Using LAK in VASP, we computed the densities of states near the Fermi level of 8 crystals of space group P-3m1 that contain carbon. The table summarizes these results. The crystal structures were relaxed beforehand with r2SCAN. The calculations do not produce the mean atomic mass. We obtain it from the formula of each crystal.

```
crystal,mean atomic mass (u),DOS within 0.2 eV of the Fermi level (states/eV per atom)
Zr2NbCN2,53,0.301
Zr2HfCN2,67,0.263
TiTa2C3,74,0.286
Ta2VC3,75,0.385
ZrTa2C3,82,0.262
Ta2NbC3,82,0.307
HfTa2C3,96,0.238
HfTa2SiC2,99,0.544
```

The density of states near the Fermi level reaches its maximum of 0.544 states/eV per atom for HfTa2SiC2. Its minimum, 0.238 states/eV per atom, belongs to HfTa2C3. We find no clear trend between the mean atomic mass and the density of states near the Fermi level.